Values of densities of states near the Fermi level were computed with PBE in Quantum ESPRESSO for 8 crystals of space group Imm2. They are listed below. The mean atomic mass given in the table is obtained from the formula, not from the calculations.

<table>
<tr><th>crystal</th><th>mean atomic mass (u)</th><th>DOS within 0.2 eV of the Fermi level (states/eV per atom)</th></tr>
<tr><td>La2AlPtPb2</td><td>152.38</td><td>0.667</td></tr>
<tr><td>BiSbTe2Se</td><td>132.98</td><td>0.644</td></tr>
<tr><td>CaZrSi2Pb2</td><td>100.31</td><td>0.592</td></tr>
<tr><td>GaIn2Sb2N</td><td>92.81</td><td>0.415</td></tr>
<tr><td>CaZrSi2Sn2</td><td>70.82</td><td>0.534</td></tr>
<tr><td>TiMo3N2</td><td>60.62</td><td>0.399</td></tr>
<tr><td>CaZrSi2Ge2</td><td>55.46</td><td>0.438</td></tr>
<tr><td>Al2GaAs2N</td><td>47.92</td><td>0.026</td></tr>
</table>

The highest density of states near the Fermi level in the table is that of La2AlPtPb2, 0.667 states/eV per atom, and the lowest is that of Al2GaAs2N, 0.026 states/eV per atom. For most crystals in the table, a higher mean atomic mass corresponds to a higher density of states near the Fermi level. One exception is GaIn2Sb2N. Its mean atomic mass is higher than that of CaZrSi2Sn2 (92.81 u against 70.82 u), but its density of states near the Fermi level, 0.415 states/eV per atom, is lower than that of CaZrSi2Sn2, 0.534 states/eV per atom.